## Computed maximum atomic spin moments for crystals of space group I-4m2

For 7 crystals of space group I-4m2, the maximum atomic spin moments given in the table were obtained from r2SCAN calculations performed with VASP. The crystal structures used in these calculations had previously been relaxed at the PBE level. Unlike the other columns, the mean atomic mass was obtained from the formula rather than from the calculations.

| crystal | max. spin moment of an atom (μB) | mean atomic mass (u) |
|---|---|---|
| FeCoB2 | 1.99 | 34.1 |
| MnN | 2.66 | 34.5 |
| TaCrO4 | 2.88 | 49.5 |
| FeCoNi2 | 2.98 | 58.0 |
| FeCoPd2 | 3.26 | 81.9 |
| BaFeHgAs2 | 3.18 | 108.7 |
| FeCoPt2 | 3.26 | 126.2 |

A higher mean atomic mass is mostly found in crystals whose maximum atomic spin moment is also larger. For FeCoPd2 and BaFeHgAs2 the tendency does not hold. With 3.26 μB, the maximum atomic spin moment of FeCoPd2 is larger than the 3.18 μB of BaFeHgAs2, yet its mean atomic mass, 81.9 u, is lower than 108.7 u.